### Surface energy and density of states near the Fermi level across a set of films with (10-10) faces

Below are the surface energy and density of states near the Fermi level of 13 films with (10-10) faces. All values come from calculations with PBE in VASP.

```
crystal	crystal structure	film	surface energy (J/m²)	DOS within 0.2 eV of the Fermi level (states/eV per atom)
TlSe(10-10)	P6_3/mmc	17.9 Å	0.11	0.49
TiFeS2(10-10)	P-3m1	5.8 Å	0.57	0.86
Mg3Cd(10-10)	P6_3/mmc	10.9 Å	0.61	0.35
CuAuSn2(10-10)	P-3m1	11.2 Å	0.63	0.47
Mg5Ge(10-10)	R32	6.3 Å	0.64	0.46
In3Pd2(10-10)	P-3m1	4.0 Å	0.99	0.84
LiZrTa(10-10)	P6_3/mmc	4.1 Å	1.28	1.23
WSiC2(10-10)	P6_3mc	10.8 Å	1.52	0.31
FePd(10-10)	R-3m	5.5 Å	1.62	0.95
Al3Pt2(10-10)	P-3m1	3.7 Å	1.85	0.55
Nb2C(10-10)	CdI2 type	10.9 Å	3.03	0.69
ReB2(10-10)	P6_3/mmc	5.0 Å	3.04	0.36
NbVC2(10-10)	R-3m	5.3 Å	3.07	0.50
```

At 3.07 J/m², the surface energy of NbVC2(10-10) is the highest in the set. That of TlSe(10-10), 0.11 J/m², is the lowest. For these crystals, knowing the surface energy says little about the density of states near the Fermi level. The 3 crystals that contain carbon have a mean surface energy of 2.54 J/m², the others one of 1.13 J/m².